## Data for crystals of space group Imma: band gap and mean nearest-neighbour distance

The table below lists the band gap and mean nearest-neighbour distance of 8 crystals of space group Imma, as I calculated them with PBEsol in GPAW. Band gaps calculated with PBEsol are usually smaller than measured ones.

| crystal | band gap (eV) | mean nearest-neighbour distance (Å) |
|---|---|---|
| LaTiNO2 | 1.0 | 2.069 |
| TiMnO3 | 0.3 | 1.970 |
| YAlSe3 | 0.6 | 2.589 |
| InAu | 0.0 | 2.893 |
| InAg | 0.0 | 2.861 |
| Mg2ZrO4 | 3.9 | 2.037 |
| InCu | 0.0 | 2.607 |
| PdWS4 | 0.0 | 2.383 |

The band gap and the mean nearest-neighbour distance tend to move in opposite directions, with some exceptions. I note LaTiNO2 and TiMnO3 as one departure from the rule. The band gap of LaTiNO2 (1.0 eV) is larger than that of TiMnO3 (0.3 eV), and still its mean nearest-neighbour distance, 2.069 Å, is larger than 1.970 Å.